Crystals of three elements, volume per atom, density and density of states near the Fermi level

This table holds calculated volume per atom, density and density of states near the Fermi level for 13 crystals of three elements. The method was PBE, and the program was SIESTA.

| crystal | structure | volume per atom (Å³) | density (g/cm³) | DOS within 0.2 eV of the Fermi level (states/eV per atom) |
|---|---|---|---|---|
| Ba3LaPb2 | Immm | 43.717 | 6.1 | 0.99 |
| AlInBi2 | Pmmm | 28.925 | 8.0 | 0.44 |
| GePbS4 | Cmmm | 24.742 | 4.6 | 0.68 |
| Cu2SnBi | P-6m2 | 20.894 | 9.0 | 0.40 |
| CaZn2Ag | Heusler | 18.927 | 6.1 | 0.50 |
| LaIrSi3 | I4mm | 18.390 | 7.5 | 0.33 |
| LiPd2As | Heusler | 14.709 | 8.3 | 0.51 |
| AlCoAg | R3m | 14.655 | 7.3 | 0.73 |
| Cu2PtRh | I-4m2 | 13.613 | 13.0 | 1.21 |
| Cu2RuMo | P4/mmm | 13.478 | 10.0 | 0.78 |
| ZrHf2C3 | Immm | 12.779 | 10.5 | 0.14 |
| Hf3NbN4 | C2/m | 11.593 | 12.3 | 0.33 |
| TiWN2 | P4/mmm | 9.996 | 10.8 | 0.54 |

Where the volume per atom is larger, the density is mostly lower. Cu2SnBi and AlCoAg go against this tendency. The volume per atom of Cu2SnBi is 20.894 Å³ and that of AlCoAg is 14.655 Å³, but the density of Cu2SnBi, 9.0 g/cm³, is higher than that of AlCoAg, 7.3 g/cm³. Cu2SnBi has the larger volume per atom but is still the denser of the two, because its atoms are heavier on average: 113.70 u against 64.59 u for AlCoAg. The density is highest for Cu2PtRh and lowest for GePbS4.